Calculations with r2SCAN+D4 in VASP 6.6.1 provided the densities of states near the Fermi level of 7 crystals of three elements, which are summarized in the table below. The geometries were taken from an earlier relaxation with r2SCAN. Unlike the other columns, the mean atomic mass is taken from the formula and not from the calculations.

```
crystal         structure  mean atomic mass (u)  DOS within 0.2 eV of the Fermi level (states/eV per atom)
Ga2SbAs               R3m                  84.0                                                       0.02
Ga3As2N              Imm2                  62.2                                                       0.02
Ga2AsN               P3m1                  57.1                                                       0.10
Cd2TeSe            P4/nmm                 107.8                                                       0.22
LaCuO3   cubic perovskite                  50.1                                                       0.22
Na2IN               P-6m2                  46.7                                                       0.33
CaLiGa              P-6m2                  38.9                                                       0.75
```

If the table is split into the 3 crystals that contain arsenic and the remainder, the mean density of states near the Fermi level is 0.05 states/eV per atom in the first group and 0.38 states/eV per atom in the second. When the crystals are compared pairwise, the one with the higher density of states near the Fermi level mostly has the lower mean atomic mass. An exception is found in Cd2TeSe and Ga3As2N. The density of states near the Fermi level is 0.22 states/eV per atom for Cd2TeSe and 0.02 states/eV per atom for Ga3As2N, so Cd2TeSe has the higher density of states near the Fermi level, while its mean atomic mass, 107.8 u, is higher than that of Ga3As2N, 62.2 u.